### Calculated volume per atom and density for crystals of two elements

The workflow computed volume per atom and density for 13 crystals of two elements. It used PBE as the method and VASP as the program. The results are collected in the following table. The column for mean atomic mass does not come from the calculations. It is derived from the formula of each crystal.

| crystal | structure | volume per atom (Å³) | mean atomic mass (u) | density (g/cm³) |
|---|---|---|---|---|
| HgOs | CsCl type | 17.3 | 195.41 | 18.79 |
| BeIr | rock salt | 11.9 | 100.62 | 14.03 |
| Pt2Te | P4/mmm | 21.4 | 172.59 | 13.38 |
| TlSn2 | I4/mmm | 29.1 | 147.27 | 8.39 |
| Mo3Se4 | R-3 | 22.1 | 86.25 | 6.47 |
| Ga3O4 | Fd-3m | 11.5 | 39.02 | 5.63 |
| Ge2N | R-3m | 15.7 | 53.09 | 5.61 |
| GaSb | wurtzite | 30.0 | 95.74 | 5.30 |
| Ga2As3 | Pm-3m | 24.4 | 72.84 | 4.95 |
| SrC4 | Pmmm | 11.0 | 27.13 | 4.08 |
| SiGe | P4_322 | 21.9 | 50.36 | 3.82 |
| Si4C3 | P6_3/m | 12.7 | 21.20 | 2.77 |
| B4F | C2/m | 8.0 | 12.45 | 2.60 |

The density is highest for HgOs (18.79 g/cm³) and lowest for B4F (2.60 g/cm³). As a rule, the density is higher in crystals whose mean atomic mass is higher. Ga2As3 and Ga3O4 are an example of an exception. Although the mean atomic mass of Ga2As3 is higher, at 72.84 u against 39.02 u, its density is lower, at 4.95 g/cm³ against 5.63 g/cm³. Ga2As3 has the heavier atoms of the two, yet it is less dense than Ga3O4. The reason is that its atoms take up more room. Its volume per atom is 24.4 Å³, against 11.5 Å³ for Ga3O4. Densities from PBE are usually slightly too low. This is because PBE usually gives slightly larger volumes than measured.